The table contains 20 crystals of space group Amm2 together with their formation energy and mean nearest-neighbour distance, which were calculated with PBEsol in VASP 6.6.1. The mean atomic mass was not calculated in the runs. It was worked out from the chemical formula.

```
crystal,formation energy (eV/atom),mean atomic mass (u),mean nearest-neighbour distance (Å)
Cu4SiGeSb4,0.28,84.19,2.42
AgAu2Pd3,-0.05,136.84,2.79
Zn2Pb4TeSe4S,-0.37,119.59,2.63
Si5GeSn2,0.09,56.31,2.42
Ga4Sb3As,-0.14,89.89,2.55
Al2NiCu2Ag3,-0.10,70.42,2.60
PdRu3Si4,-0.54,65.25,2.43
Li2Nb3TeS6,-1.18,51.05,2.47
SrSn2PbO6,-1.95,62.82,2.15
KBC7,-0.12,14.89,1.61
In5Ag3Sn3Sb,0.02,114.63,2.86
Zr2VW3Si3,-0.46,96.57,2.56
BaCaHf2O6,-3.44,63.04,2.14
Ni2Pt4Si3,-0.63,109.11,2.38
RbIn3C5,0.87,54.44,1.87
Zn4TeS3,-0.65,60.66,2.36
ZrTiVSi3,-0.63,45.71,2.61
Co4Ir2WMo,-0.18,112.50,2.54
BaB3C5,0.02,25.54,1.64
Ag2BrF,-0.57,78.66,2.58
```

In5Ag3Sn3Sb had the largest mean nearest-neighbour distance of all the crystals, 2.86 Å, whereas the mean nearest-neighbour distance of KBC7 was the smallest, 1.61 Å. Crystals with a higher mean atomic mass tended to have a larger mean nearest-neighbour distance as well. This did not hold for Ni2Pt4Si3 and ZrTiVSi3. The mean atomic mass of Ni2Pt4Si3 was higher, 109.11 u against 45.71 u, yet its mean nearest-neighbour distance was smaller, 2.38 Å against 2.61 Å. Another exception was BaCaHf2O6 compared with Li2Nb3TeS6. With 63.04 u, BaCaHf2O6 had the higher mean atomic mass (against 51.05 u for Li2Nb3TeS6), yet we obtained a smaller mean nearest-neighbour distance for BaCaHf2O6, 2.14 Å against 2.47 Å.